Longitudinal speed of sound and Poisson's ratio for a set of crystals that contain oxygen

Listed below are 12 crystals that contain oxygen together with their longitudinal speed of sound and Poisson's ratio, as calculated in SevenNet at the SevenNet-0 level.

| crystal | longitudinal speed of sound (km/s) | Poisson's ratio |
|---|---|---|
| MgBeO2 (P3m1) | 8.446 | 0.337 |
| ZrTi2RuO8 (Immm) | 7.674 | 0.343 |
| CrHO2 (Pnma) | 7.495 | 0.313 |
| CaTa2O6 (Fm-3m) | 7.195 | 0.281 |
| Sc2AlCu3O6 (C2/m) | 6.678 | 0.338 |
| ZrHfGe2O8 (C222) | 6.327 | 0.361 |
| VSbO4 (I-4m2) | 6.301 | 0.345 |
| MgZnGe2O6 (Cm) | 5.703 | 0.328 |
| HfGeO4 (C2/m) | 5.438 | 0.369 |
| NaBiO3 (C2/m) | 3.788 | 0.300 |
| Li4CuAgAu2O4 (Fmm2) | 3.644 | 0.332 |
| GaSbO4 (P3_121) | 3.120 | 0.277 |

The longitudinal speed of sound and the Poisson's ratio show no obvious connection across these crystals. For the Poisson's ratio, the extremes are HfGeO4 (0.369) and GaSbO4 (0.277), the former being the highest and the latter the lowest. Of the crystals in the table, 3 contain germanium. Their Poisson's ratio averages 0.353, against 0.318 for the others. Some of these crystals exist only on paper, and calculations of this kind do not show whether all of them can be made.